### Minimum direct gap, electron affinity and ionisation energy, computed for films with (110) faces

Listed are 12 films with (110) faces. For each, minimum direct gap, electron affinity and ionisation energy were calculated with PBE+D3(BJ), using CP2K 2026.2.

\begin{tabular}{lrrrrr}
\hline
crystal & crystal structure & film & minimum direct gap (eV) & electron affinity (eV) & ionisation energy (eV) \\
\hline
LiCl(110) & rock salt & 5.4 Å & 4.57 & 1.78 & 6.315 \\
RbKIBr(110) & P4/mmm & 14.1 Å & 4.10 & 1.66 & 5.762 \\
KF(110) & rock salt & 9.4 Å & 4.60 & 0.94 & 5.547 \\
AlAs(110) & zinc blende & 4.1 Å & 2.16 & 3.61 & 5.483 \\
ZnCdTe2(110) & I-42d & 8.9 Å & 1.72 & 3.50 & 5.221 \\
SiC(110) & zinc blende & 10.8 Å, H-capped & 2.10 & 3.10 & 5.097 \\
Hg2TeSe(110) & Pmc2\_1 & 11.6 Å & 0.39 & 4.70 & 5.091 \\
CaHF(110) & half-Heusler & 11.5 Å & 4.64 & 0.63 & 4.979 \\
CuI(110) & zinc blende & 6.3 Å & 1.28 & 4.02 & 4.891 \\
Ga5As2P3(110) & – & 10 Å, As at the surface & 1.44 & 3.99 & 4.787 \\
GeSn(110) & zinc blende & 10.8 Å, H-capped & 0.52 & 3.95 & 4.435 \\
Ge(110) & diamond & 16.1 Å, H-capped & 0.62 & 3.87 & 4.301 \\
\hline
\end{tabular}

A larger minimum direct gap mostly goes with a higher ionisation energy. One exception: minimum direct gap is 4.64 eV for CaHF(110) and 2.16 eV for AlAs(110), while ionisation energy is 4.979 eV for CaHF(110) and 5.483 eV for AlAs(110), so the ionisation energy of CaHF(110) is lower despite its larger minimum direct gap. Minimum direct gap is almost equal for LiCl(110) (4.57 eV) and CaHF(110) (4.64 eV), whereas ionisation energy is 6.315 eV and 4.979 eV respectively.